### Computed density of states near the Fermi level and mean nearest-neighbour distance of selected crystals that contain germanium

Calculated values of density of states near the Fermi level and mean nearest-neighbour distance for 8 crystals that contain germanium follow. Method: PBE. Program: unnamed code.

| crystal | structure | DOS within 0.2 eV of the Fermi level (states/eV per atom) | mean nearest-neighbour distance (Å) |
|---|---|---|---|
| SnGeSiC | R3m | 0.0 | 2.11 |
| Si2GeSn | R3m | 0.1 | 2.47 |
| PdGe | Pnma | 0.3 | 2.52 |
| SiGe | I-4m2 | 0.4 | 2.59 |
| PtRu3Si3Ge | Pm | 0.5 | 2.45 |
| Ta2Si3Ge3C2 | R3m | 0.5 | 2.19 |
| YNi2Ge2 | I4/mmm | 0.7 | 2.52 |
| Mn2Ni4HgGe | R-3m | 0.7 | 2.47 |

The density of states near the Fermi level and the mean nearest-neighbour distance show no consistent connection here. Range of the mean nearest-neighbour distance: from 2.11 Å for SnGeSiC to 2.59 Å for SiGe.